# Results on outward shift of the neighbours, gap between filled and empty levels, maximum shift of a host atom and defect formation energy for point defects in crystals that contain sulfur

Below are the outward shift of the neighbours, gap between filled and empty levels, maximum shift of a host atom and defect formation energy of 11 point defects in crystals that contain sulfur. All values come from rev-vdW-DF2 calculations run in VASP.

| crystal | crystal structure | defect | mean outward shift of neighbours (Å) | gap between filled and empty levels (eV) | max. shift of a host atom (Å) | defect formation energy (eV) |
|---|---|---|---|---|---|---|
| BiSI | Pnma | Bi vacancy, cell of 23 atoms | −0.99 | 0.101 | 2.193 | 3.131 |
| Mo2Te3S | P3m1 | S-on-Mo antisite (next to 6 Te), cell of 24 atoms | 0.18 | 0.000 | 0.594 | 2.238 |
| ZrSeS | P3m1 | S vacancy, cell of 26 atoms | 0.33 | 0.000 | 0.327 | 3.584 |
| WMoTe2S2 | P3m1 | Mo vacancy (next to 3 S and 3 Te), cell of 35 atoms | 0.00 | 0.000 | 0.246 | 3.729 |
| PdPtSe2S2 | P-1 | Pt-on-Se antisite (next to 2 Pd and 1 Se), cell of 24 atoms | −0.12 | 0.350 | 0.220 | 1.486 |
| SbS | P-3m1 | Sb-on-S antisite (site 3 of 3), cell of 36 atoms | 0.07 | 0.000 | 0.202 | 0.980 |
| MoS2 | R3m | Mo-on-S antisite (site 2 of 2), −1% biaxial strain in the (0001) plane, cell of 36 atoms | 0.00 | 0.074 | 0.113 | 3.174 |
| Ge2SeS | Pmn2_1 | S-on-Se antisite, +2.4% biaxial strain in the (010) plane, cell of 32 atoms | −0.09 | 1.150 | 0.102 | −0.256 |
| ZnSnSeS | R3m | Se-on-S antisite, cell of 28 atoms | 0.07 | 0.776 | 0.088 | 0.380 |
| W2SeS3 | P3m1 | W-on-Se antisite, cell of 24 atoms | −0.06 | 0.000 | 0.067 | 5.693 |
| Mo2Se3S | P3m1 | S vacancy, cell of 23 atoms | −0.02 | 0.088 | 0.045 | 3.518 |

With some exceptions, the crystals whose defect formation energy is higher show a smaller gap between filled and empty levels. The trend does not hold for the S vacancy in Mo2Se3S and the Sb-on-S antisite in SbS. Although the S vacancy in Mo2Se3S has the higher defect formation energy (3.518 eV against 0.980 eV), its gap between filled and empty levels is larger: 0.088 eV against 0.000 eV. In the comparison of the Mo-on-S antisite in MoS2 with the S-on-Mo antisite in Mo2Te3S, we found a further exception. Here the Mo-on-S antisite in MoS2 has the higher defect formation energy (3.174 eV versus 2.238 eV for the S-on-Mo antisite in Mo2Te3S), and still its gap between filled and empty levels is larger (0.074 eV versus 0.000 eV). On average, the gap between filled and empty levels comes to 0.394 eV for the 6 crystals that contain selenium, against 0.035 eV for the rest. Defect energies are given for neutral defects, with atoms exchanged with the pure elements.